## Results for crystals of space group Amm2 that contain tellurium: minimum optical phonon frequency and maximum zone-centre phonon frequency without LO shift

For each of 13 crystals of space group Amm2 that contain tellurium, the table lists the minimum optical phonon frequency and maximum zone-centre phonon frequency without LO shift. These are computed values, obtained with PET-OMat-S as implemented in UPET.

```
crystal	min. optical phonon at Γ (cm⁻¹)	max. phonon at Γ, no LO shift (cm⁻¹)
Sn2Pb6Te5Se3	-34	125
Ga2In6Te7S	-28	277
Rb6SbPTe8	11	336
NbVTe5	14	231
Na6SbPTe8	14	324
Cd2Pb2TeSeS2	17	235
Cd3PbTe4	17	128
Mg7PbTe2Se6	24	294
MgZnCd2Te4	29	246
MnZn3Te3Se	35	192
Mg2Cd2TeSeS2	37	330
Mg7ZnTe2Se6	40	306
Zn2Cd2TeSeS2	41	253
```

Of the crystals in the table, Zn2Cd2TeSeS2 has the highest minimum optical phonon frequency (41 cm⁻¹) and Sn2Pb6Te5Se3 the lowest (−34 cm⁻¹). Knowing the minimum optical phonon frequency of a crystal in this table tells little about its maximum zone-centre phonon frequency without LO shift. If we separate the 4 crystals that contain zinc from the rest, their mean minimum optical phonon frequency is 36 cm⁻¹, against 8 cm⁻¹ for the rest.

If the table shows a negative phonon frequency, that frequency is in fact imaginary. The structure is then not stable in this form.